### Mean nearest-neighbour distance, transverse speed of sound and elastic constant C33 of crystals of space group P-6m2

The following table gives the mean nearest-neighbour distance, transverse speed of sound and elastic constant C33 of 12 crystals of space group P-6m2. The values are results of PBEsol calculations carried out in VASP.

```
crystal     mean nearest-neighbour distance (Å)  transverse speed of sound (km/s)  C33 (GPa)
MgHgSe2                                   2.634                              1.46         68
RbPb2AsBr2                                3.160                              1.46         58
MgCuSe2                                   2.511                              1.74        139
Ag2AuPd                                   2.809                              1.77        244
Y4P2Se3                                   2.779                              2.00        122
Y4As2S3                                   2.717                              2.66        132
Ni2AsP                                    2.352                              2.82        265
LaScO3                                    2.210                              2.98        344
CaLiAs                                    2.690                              3.01        101
HfTaAlC                                   2.375                              3.31        292
TiTaCo6                                   2.439                              3.37        482
TiNbN2                                    2.144                              5.21        792
```

On the whole, the elastic constant C33 is higher where the transverse speed of sound is higher. A departure from this is found for CaLiAs and Ag2AuPd. Although the transverse speed of sound of CaLiAs is higher (3.01 km/s versus 1.77 km/s), its elastic constant C33 is lower (101 GPa versus 244 GPa). Dividing the table by whether the crystals contain selenium gives a mean transverse speed of sound of 1.73 km/s for the 3 that do and 2.95 km/s for those that do not.